Results for crystals that contain hafnium: static permittivity, refractive index, mean nearest-neighbour distance and band gap

For 16 crystals that contain hafnium, the table gives the static permittivity, refractive index, mean nearest-neighbour distance and band gap as we calculate them with r2SCAN, using the unnamed code.

| crystal | structure | static relative permittivity | long-wavelength refractive index | mean nearest-neighbour distance (Å) | band gap (eV) |
|---|---|---|---|---|---|
| Ba2HfO4 | I4/mmm | 29.02 | 2.02 | 2.250 | 3.84 |
| Zr2HfTiO8 | I-42m | 35.87 | 2.27 | 1.980 | 3.91 |
| HfO2 | I4_1/amd | 12.71 | 1.97 | 2.059 | 5.03 |
| SrHfO3 | R-3 | 12.46 | 1.90 | 2.131 | 5.21 |
| HfSiSe4 | I4_1/amd | 16.72 | 3.10 | 2.349 | 1.10 |
| ZrHfGe2O8 | Cm | 12.40 | 1.95 | 1.861 | 4.54 |
| Ba2HfS4 | I4/mmm | 31.29 | 2.47 | 2.675 | 1.18 |
| HfCdO3 | R-3 | 15.23 | 2.07 | 2.081 | 3.58 |
| MgHfIn2O6 | P-3m1 | 18.93 | 2.09 | 2.089 | 1.94 |
| HfTiO4 | Cm | 39.12 | 2.12 | 1.907 | 3.52 |
| HfZnCu2S4 | I-42m | 10.06 | 2.73 | 2.324 | 1.47 |
| HfSnO4 | Cm | 10.53 | 1.93 | 1.989 | 3.32 |
| Hf3SnO8 | Immm | 21.57 | 2.07 | 2.075 | 3.41 |
| Zr3HfO8 | Amm2 | 63.87 | 2.23 | 2.069 | 4.70 |
| Hf3SiO8 | Immm | 33.80 | 2.07 | 1.911 | 3.33 |
| HfSiC2 | P6_3mc | 16.84 | 3.29 | 1.948 | 1.36 |

Crystals with a larger band gap mostly have a lower refractive index. Zr3HfO8 and HfSnO4 go against this tendency: Zr3HfO8 has the larger band gap (4.70 eV against 3.32 eV), yet its refractive index is higher, 2.23 against 1.93. We split the table into the 12 crystals that contain oxygen and the others. The mean refractive index is 2.06 for the first group and 2.90 for the second. Of all entries, HfSiC2 shows the highest refractive index (3.29) and SrHfO3 the lowest refractive index (1.90).

These calculations leave open whether every crystal here can be made. Some of them exist only on paper.